### Elemental crystals: calculated longitudinal speed of sound, volume per atom and density

We have now completed PBE+D3(BJ) calculations in CP2K 2026.2 for 11 elemental crystals, and the table below gives the resulting longitudinal speed of sound, volume per atom and density for each of them.

| crystal | longitudinal speed of sound (km/s) | volume per atom (Å³) | density (g/cm³) |
|---|---|---|---|
| C (diamond) | 18.1 | 5.641 | 3.5 |
| Al (fcc) | 6.8 | 15.741 | 2.8 |
| Ag (fcc) | 3.9 | 16.847 | 10.6 |
| Li (hcp) | 6.2 | 18.918 | 0.6 |
| Ge (diamond) | 4.9 | 23.264 | 5.2 |
| Se (P3_221) | 3.2 | 24.367 | 5.4 |
| Sb (bcc) | 3.6 | 26.565 | 7.6 |
| Sn (I4/mmm) | 3.0 | 27.339 | 7.2 |
| Te (C2/m) | 2.9 | 31.741 | 6.7 |
| Te (P3_221) | 3.3 | 32.754 | 6.5 |
| Sn (diamond) | 3.5 | 35.980 | 5.5 |

- On the whole, crystals with a higher longitudinal speed of sound tend to have a smaller volume per atom, although the trend is not without exceptions.
- The comparison between Sn (diamond) and Sn (I4/mmm) runs the other way. Although the longitudinal speed of sound of Sn (diamond) is higher, at 3.5 km/s against 3.0 km/s, its volume per atom is larger, at 35.980 Å³ against 27.339 Å³.
- The longitudinal speed of sound ranges from 2.9 km/s for Te (C2/m) up to 18.1 km/s for C.